## Substitution energy, distance to the site's neighbours and change in volume per atom of zirconium-doped crystals: calculated values

Listed below are 10 zirconium-doped crystals with their substitution energy, distance to the site's neighbours and change in volume per atom. These are calculated values, obtained with PET-OMat-S in UPET.

| crystal | crystal structure | defect | substitution energy (eV) | mean distance to neighbours (Å) | change in volume (%) |
|---|---|---|---|---|---|
| GaIn3O6 | R3 | Zr-doped, cell of 40 atoms | −4.688 | 2.1451 | 0.4 |
| TiNbO4 | Pmma | Zr-doped, cell of 24 atoms | −0.617 | 2.0365 | 3.0 |
| TaP | WC type | Zr-doped, −1.2% biaxial strain in the (0001) plane, cell of 36 atoms | −0.534 | 2.5800 | 0.5 |
| Ti2Sn | P6_3/mmc | Zr-doped, cell of 36 atoms | −0.252 | 3.0775 | 0.9 |
| ScNb3Re2 | Imm2 | Zr-doped, cell of 36 atoms | −0.195 | 3.1981 | 0.1 |
| Hf5VC2N4 | Cm | Zr-doped, cell of 36 atoms | 0.026 | 2.2848 | 0.4 |
| Hf4TiN5 | I4/mmm | Zr-doped, cell of 50 atoms | 0.034 | 2.2776 | 0.2 |
| Ta4CN | P-3m1 | Zr-doped, cell of 24 atoms | 0.084 | 2.2637 | 1.2 |
| HfTi2N3 | P-3m1 | Zr-doped, cell of 24 atoms | 0.104 | 2.2317 | 2.2 |
| YAuGe | P6_3mc | Zr-doped, cell of 24 atoms | 1.250 | 3.2035 | −1.3 |

The distance to the site's neighbours is largest for Zr-doped YAuGe and smallest for Zr-doped TiNbO4, at 3.2035 Å and 2.0365 Å. There is a general tendency for the change in volume per atom to be smaller where the distance to the site's neighbours is larger. For Zr-doped Ti2Sn and Zr-doped Hf4TiN5 the tendency is reversed. The distance to the site's neighbours is 3.0775 Å for Zr-doped Ti2Sn and 2.2776 Å for Zr-doped Hf4TiN5, while the change in volume per atom is 0.9 % and 0.2 %, so that the change in volume per atom of Zr-doped Ti2Sn is larger despite its larger distance to the site's neighbours. The 4 crystals that contain nitrogen have a mean distance to the site's neighbours of 2.2645 Å, the others one of 2.7068 Å.

All defects considered here are neutral. Their energies are given for atoms exchanged with the pure elements.